### Calculated mean nearest-neighbour distance, band gap and formation energy of crystals of space group R3m that contain carbon

This table covers 9 crystals of space group R3m that contain carbon. For each it gives mean nearest-neighbour distance, band gap and formation energy, as calculated with PBE+D3(BJ) using GPAW.

| crystal | mean nearest-neighbour distance (Å) | band gap (eV) | formation energy (eV/atom) |
|---|---|---|---|
| TaBiC2 | 2.1208 | 0.75 | 0.710 |
| TaSbC2 | 2.0934 | 0.72 | 0.611 |
| SiPbCS | 2.0328 | 0.49 | 0.393 |
| NbBiC2 | 2.1174 | 0.34 | 0.764 |
| VBiC2 | 2.0181 | 0.19 | 0.931 |
| BeSiTeC | 2.0197 | 0.00 | 0.597 |
| ZnSiCS | 1.9558 | 0.00 | 0.258 |
| HgSiSeC | 2.0704 | 0.00 | 0.677 |
| TaPC2 | 1.8594 | 0.00 | 0.345 |

Of these crystals, TaBiC2 has the largest mean nearest-neighbour distance, at 2.1208 Å. TaPC2 has the smallest mean nearest-neighbour distance, at 1.8594 Å. In general, the larger the band gap, the larger the mean nearest-neighbour distance. VBiC2 and HgSiSeC go against this. The band gap of VBiC2 is larger, 0.19 eV against 0.00 eV. Yet its mean nearest-neighbour distance is smaller, 2.0181 Å against 2.0704 Å.